## Calculated density of states near the Fermi level, density, lattice parameter c and mean nearest-neighbour distance of crystals of space group P-62m

Listed here are the density of states near the Fermi level, density, lattice parameter c and mean nearest-neighbour distance of 9 crystals of space group P-62m, each value calculated with MS2 in VASP 6.6.1.

```
crystal  DOS within 0.2 eV of the Fermi level (states/eV per atom)  density (g/cm³)   c (Å)  mean nearest-neighbour distance (Å)
PdPtGe                                                       0.222           13.784  3.5934                                 2.51
NbMoSi                                                       0.371            7.825  3.3296                                 2.56
PdIrGe                                                       0.659           13.873  3.7462                                 2.48
ZrO                                                          0.029            6.954  3.1886                                 2.18
VO                                                           0.644            5.624  2.8878                                 1.97
TaMoSi                                                       0.342           11.177  3.2881                                 2.55
TiO                                                          0.107            5.146  2.8708                                 2.01
HfO                                                          0.025           13.271  3.1497                                 2.15
HfMoSi                                                       0.985           10.336  3.4192                                 2.61
```

The density of PdIrGe, 13.873 g/cm³, is the highest in the table, and that of TiO, 5.146 g/cm³, is the lowest. Crystals with a larger lattice parameter c mostly have a higher density as well. One deviation concerns NbMoSi and HfO: with 3.3296 Å against 3.1497 Å, NbMoSi has the larger lattice parameter c, yet its density, 7.825 g/cm³, is lower than the 13.271 g/cm³ of HfO. One element changes down its group in TiO 5.146 g/cm³, ZrO 6.954 g/cm³, HfO 13.271 g/cm³, and each time the density goes up.